Crystals of space group R-3m that contain gallium compared by mean nearest-neighbour distance and density

Calculations with PET-OMAD-S in UPET supplied the mean nearest-neighbour distance and density shown for the 9 crystals of space group R-3m that contain gallium in this table. No calculation lies behind the mean atomic mass, which is determined by the composition given in the formula.

```
crystal     mean atomic mass (u)  mean nearest-neighbour distance (Å)  density (g/cm³)
VGaO2                      38.17                                2.004            5.906
GaN                        41.87                                1.746            5.852
ScGaIn2N4                  50.04                                2.225            7.268
Ga                         69.72                                2.522            5.410
GaAuO2                     74.67                                2.017           10.378
GaCuO2                     41.32                                1.879            6.289
GaAgO2                     52.40                                2.018            7.294
Ga13Ge2                    70.11                                2.428            4.994
MgZn4GaOs2                 92.00                                2.616           10.888
```

The mean nearest-neighbour distance and the mean atomic mass move largely in step, and a higher mean atomic mass is found mostly among the crystals whose mean nearest-neighbour distance is larger. Not every pair follows it, however. For VGaO2 the mean nearest-neighbour distance is 2.004 Å and for GaN it is 1.746 Å, so VGaO2 has the larger mean nearest-neighbour distance, but its mean atomic mass of 38.17 u is lower than the 41.87 u found for GaN. The mean nearest-neighbour distance ranges from 1.746 Å for GaN to 2.616 Å for MgZn4GaOs2. The mean nearest-neighbour distance follows no steady course down the group in the series GaCuO2 1.879 Å, GaAgO2 2.018 Å, GaAuO2 2.017 Å.